Crystals that contain mercury: formation energy and volume per atom

Below are formation energy and volume per atom for 10 crystals that contain mercury. They come from calculations with HSE06, carried out in VASP. The mean atomic masses were worked out from the formulas alone.

| crystal | structure | formation energy (eV/atom) | volume per atom (Å³) | mean atomic mass (u) |
|---|---|---|---|---|
| CdHg2C3N6 | C2/m | 0.3668 | 13.95 | 52.81 |
| HgPbS2 | P-4m2 | −0.2413 | 30.69 | 117.98 |
| Hg3PbSe4 | P-43m | −0.3009 | 32.05 | 140.61 |
| Ag2HgSiTeSe3 | Cm | −0.3195 | 27.33 | 101.12 |
| GaAgHg2Te4 | I-42m | −0.3381 | 33.08 | 136.15 |
| Cu2HgSnSe2S2 | Fmm2 | −0.3878 | 23.20 | 83.56 |
| Cu2HgSnSeS3 | Cm | −0.3911 | 22.36 | 77.69 |
| GaAgHg2Se2S2 | Fmm2 | −0.4254 | 25.53 | 100.10 |
| CuAgHgSiS4 | I-4 | −0.4599 | 20.93 | 66.04 |
| Li2HgSiTe3S | Cm | −0.6465 | 27.78 | 82.18 |

- There is a tendency for volume per atom and mean atomic mass to go up together, with some exceptions.
- The tendency does not hold for Li2HgSiTe3S and GaAgHg2Se2S2. Although Li2HgSiTe3S has the larger volume per atom, 27.78 Å³ compared with 25.53 Å³, its mean atomic mass of 82.18 u is lower than the 100.10 u of GaAgHg2Se2S2.
- The volume per atom is largest for GaAgHg2Te4, with 33.08 Å³, and smallest for CdHg2C3N6, with 13.95 Å³.
- Among the 3 crystals that contain tellurium, the mean volume per atom is 29.40 Å³, compared with 24.10 Å³ for the remaining ones.